For 13 crystals that contain arsenic, the minimum direct gaps were calculated with HSE06 using PySCF 2.15.1, and the values are given below. Prior to these calculations, all structures were relaxed with PBE. The values of mean atomic mass were obtained from the formula, not from the calculations.

```
crystal	mean atomic mass (u)	minimum direct gap (eV)
BaPbAsI (Pmm2)	136.59	1.3
ZnSnAs2 (P-4m2)	83.48	0.2
AlGaIn2As4 (P-4m2)	78.25	0.7
GaIn3As2P2 (P-4m2)	78.25	0.6
BaLiAs (P-6m2)	73.06	1.2
Al2SbAs (P3m1)	62.66	0.8
GaAlAs2 (P-4m2)	61.64	1.5
Al3BSb2As2 (Pmm2)	60.64	0.7
AlAs (wurtzite)	50.95	2.4
Al3InAs2P2 (Pm)	50.94	1.8
Al4SbAsP2 (P-42m)	45.82	1.2
Al2AsP (P-4m2)	39.96	2.2
Al3AsP2 (P3m1)	36.30	3.1
```

Where the minimum direct gap is larger, the mean atomic mass is mostly lower. An exception is found in BaPbAsI and Al3BSb2As2: the minimum direct gap of BaPbAsI is larger (1.3 eV against 0.7 eV), yet its mean atomic mass is higher (136.59 u against 60.64 u). Of all entries, Al3AsP2 has the largest minimum direct gap, at 3.1 eV, while ZnSnAs2 has the smallest, at 0.2 eV. Among the crystals, 9 contain aluminium. Their mean minimum direct gap is 1.6 eV, against 0.8 eV for the remainder.

These calculations do not establish that all of the crystals can be made. Some of them exist only on paper.